### Results for silver-doped crystals: distance to the site's neighbours, change in volume per atom and maximum gap near the Fermi level

The following values are calculated, not measured: distance to the site's neighbours, change in volume per atom and maximum gap near the Fermi level for 13 silver-doped crystals, obtained with PBEsol in the unnamed code.

```
crystal    crystal structure                      defect  mean distance to neighbours (Å)  change in volume (%)  max. gap near the Fermi level (eV)
GeO2                P4_12_12  Ag-doped, cell of 24 atoms                            1.952                   4.2                                 1.7
NaLiAl2O4               C2/m  Ag-doped, cell of 32 atoms                            2.334                   2.5                                 3.2
CuP2                  P2_1/c  Ag-doped, cell of 24 atoms                            2.492                   2.2                                 0.7
TiO2                I4_1/amd  Ag-doped, cell of 30 atoms                            2.038                   2.1                                 1.0
NaF                rock salt  Ag-doped, cell of 32 atoms                            2.411                   1.6                                 3.2
CuBS2                  I-42d  Ag-doped, cell of 40 atoms                            2.398                   1.4                                 1.6
LiCl               rock salt  Ag-doped, cell of 54 atoms                            2.655                   1.4                                 4.4
SiO2                    Ibam  Ag-doped, cell of 54 atoms                            1.974                   1.4                                 4.0
BaCu2O2             I4_1/amd  Ag-doped, cell of 30 atoms                            2.061                   1.0                                 1.3
GaAs                wurtzite  Ag-doped, cell of 36 atoms                            2.499                   0.3                                 0.2
CaHf2PbO6               Imm2  Ag-doped, cell of 40 atoms                            2.544                  −0.4                                 3.1
Ta2O5                   C2/c  Ag-doped, cell of 28 atoms                            2.008                  −0.9                                 2.3
Ge2SnO6                   C2  Ag-doped, cell of 36 atoms                            1.995                  −1.0                                 1.3
```

The maximum gap near the Fermi level ranges from 0.2 eV for Ag-doped GaAs to 4.4 eV for Ag-doped LiCl. Comparing the maximum gap near the Fermi level with the change in volume per atom across the table, no consistent relation emerges. For the 3 crystals that contain copper, the maximum gap near the Fermi level averages 1.2 eV. The remaining crystals average 2.4 eV.